## Calculated maximum zone-centre phonon frequency without LO shift, mean nearest-neighbour distance and elastic constant C11 of crystals that contain arsenic

Calculations with PET-OMat-S, carried out in UPET 0.3.1, provided the maximum zone-centre phonon frequency without LO shift, mean nearest-neighbour distance and elastic constant C11 of the 13 crystals that contain arsenic given in the table.

```
crystal            max. phonon at Γ, no LO shift (cm⁻¹)  mean nearest-neighbour distance (Å)  C11 (GPa)
AlIn2SbAs4 (P3m1)                                299.25                                2.633       65.5
Hg2GeSnAs4 (I-4)                                 229.94                                2.570       70.9
Ga4Sb3As (P-43m)                                 221.44                                2.596       74.9
AlIn3SbAs3 (R3m)                                 299.68                                2.658       80.5
SrAg2As2 (P4/nmm)                                198.91                                2.792       82.2
Fe2AsBr (R-3m)                                   286.84                                2.508       90.5
AlInAs2 (P-4m2)                                  335.96                                2.542      106.3
SrFeReAsO6 (R3)                                  768.35                                1.974      112.3
Fe2Cu2AsP (P4mm)                                 394.37                                2.292      117.2
Al4AsP2N (R3m)                                   666.82                                2.221      130.3
Ti4MoAs4C (P3m1)                                 525.64                                2.490      177.7
Al2In2AsN5 (R3m)                                 699.38                                1.991      202.8
GaBAsN (R3m)                                     884.92                                1.809      278.3
```

- In general, a higher elastic constant C11 is accompanied by a smaller mean nearest-neighbour distance.
- One deviation from the trend is found when SrAg2As2 is compared with Hg2GeSnAs4: with a higher elastic constant C11 (82.2 GPa against 70.9 GPa), SrAg2As2 nevertheless has a mean nearest-neighbour distance that is larger (2.792 Å against 2.570 Å).
- Of the crystals listed, GaBAsN has the highest elastic constant C11 (278.3 GPa) and AlIn2SbAs4 the lowest elastic constant C11 (65.5 GPa).